This table gives the density, mean nearest-neighbour distance and lattice parameter b of 7 crystals of space group Pnma. The values are results of calculations with revTPSS in VASP.

```
crystal	density (g/cm³)	mean nearest-neighbour distance (Å)	b (Å)
ZrO2	3.2	2.01	4.04
TiO2	2.6	1.85	3.77
ZrTe	7.5	2.87	3.73
GeS	4.7	2.43	3.66
TiSi	4.3	2.47	3.62
PtSi	12.5	2.43	3.59
SiO2	2.8	1.66	3.55
```

A trend is visible. Crystals with a higher density mostly show a larger mean nearest-neighbour distance. PtSi is an exception. Its density is higher than that of TiSi (12.5 g/cm³ against 4.3 g/cm³). Yet its mean nearest-neighbour distance, 2.43 Å, is smaller than that of TiSi, 2.47 Å. Among these crystals, the mean nearest-neighbour distance of ZrTe is largest, namely 2.87 Å. That of SiO2 is smallest, namely 1.66 Å.